The table below lists the Poisson's ratio, Young's modulus and volume per atom of 17 crystals that contain fluorine, calculated with PBEsol in the unnamed plane-wave code.

| crystal | structure | Poisson's ratio | Young's modulus (GPa) | volume per atom (Å³) |
|---|---|---|---|---|
| Cs2LiGaH4F2 | C2/m | 0.258 | 33 | 15.8 |
| Sr2MnInO5F | Pmmm | 0.278 | 184 | 12.8 |
| NaMgF3 | Cmcm | 0.280 | 85 | 11.1 |
| MgF2 | Pbcn | 0.282 | 124 | 10.8 |
| KTlAs2F12 | P-1 | 0.291 | 16 | 15.2 |
| CsZnF3 | cubic perovskite | 0.298 | 93 | 14.8 |
| ThK2F6 | P-62m | 0.312 | 53 | 15.7 |
| BaReF6 | R-3m | 0.321 | 59 | 14.7 |
| YInF6 | P4/mmm | 0.329 | 85 | 19.1 |
| ZnTlF3 | cubic perovskite | 0.333 | 84 | 13.9 |
| CsSnF3 | cubic perovskite | 0.334 | 47 | 21.0 |
| MgZn3F8 | Immm | 0.338 | 104 | 11.5 |
| CaF2 | Pnnm | 0.343 | 64 | 15.7 |
| MnF2 | rutile | 0.367 | 75 | 12.9 |
| W2F5 | P4/mmm | 0.368 | 88 | 17.6 |
| Ba4Cl3F5 | Pm | 0.395 | 23 | 23.0 |
| LaTeF | P6_3mc | 0.407 | 30 | 27.1 |

Crystals with a larger volume per atom mostly have a lower Young's modulus, though not in every case. Compare W2F5 with BaReF6. The volume per atom of W2F5 is larger (17.6 Å³ against 14.7 Å³), yet its Young's modulus (88 GPa) is higher than that of BaReF6 (59 GPa). With a volume per atom of 12.8 Å³ for Sr2MnInO5F and 12.9 Å³ for MnF2, the two are close in volume per atom. Their Young's moduli, 184 GPa and 75 GPa, are not. Volume per atom ranges from 10.8 Å³ for MgF2 up to 27.1 Å³ for LaTeF. Averaged over the 3 crystals that contain magnesium, the volume per atom is 11.1 Å³, against 17.1 Å³ for the rest.